**Crystals that contain yttrium: volume per atom, formation energy, net spin moment per atom and density**

For each of 13 crystals that contain yttrium the table gives volume per atom, formation energy, net spin moment per atom and density from r2SCAN calculations run in VASP 6.6.1.

```
crystal            volume per atom (Å³)  formation energy (eV/atom)  net moment per atom (μB)  density (g/cm³)
YTiAl2O6 (R3)                      10.3                     -3.3438                     0.100              4.6
Y2TiAlO6 (P4/mmm)                  10.8                     -3.4010                     0.078              5.4
YCrO3 (Pnma)                       11.0                     -3.2355                     0.600              5.7
YScTi2O6 (P3m1)                    11.2                     -3.3430                     0.200              4.8
NaY2FeO6 (R-3)                     11.6                     -2.6577                     0.300              5.0
CaYFe2O5 (P4/mmm)                  12.0                     -2.4849                     0.939              4.9
Ca2YRuO6 (C2/m)                    13.0                     -2.7439                     0.300              4.7
Sr2YFeO6 (Fm-3m)                   13.0                     -2.7435                     0.300              5.3
YNi3 (R-3m)                        14.1                     -0.3647                     0.160              7.8
YCo3 (R-3m)                        14.6                     -0.1273                     0.983              7.5
YFe3 (R-3m)                        15.7                     -0.0038                     1.633              6.8
YFeCo (Imma)                       16.1                     -0.0994                     1.025              7.0
Y3VO6 (P-62m)                      16.9                     -3.3940                     0.200              4.1
```

No crystal in the table exceeds YFe3 in net spin moment per atom (1.633 μB), and none falls below Y2TiAlO6 (0.078 μB). Crystals with a higher formation energy tend to have a larger net spin moment per atom. Not every pair fits. Although the formation energy of YNi3 is higher than that of YCrO3 (-0.3647 eV/atom, -3.2355 eV/atom), its net spin moment per atom, 0.160 μB, is smaller than the 0.600 μB of YCrO3. Averaged over the 9 crystals that contain oxygen, the net spin moment per atom is 0.335 μB, against 0.950 μB for the rest.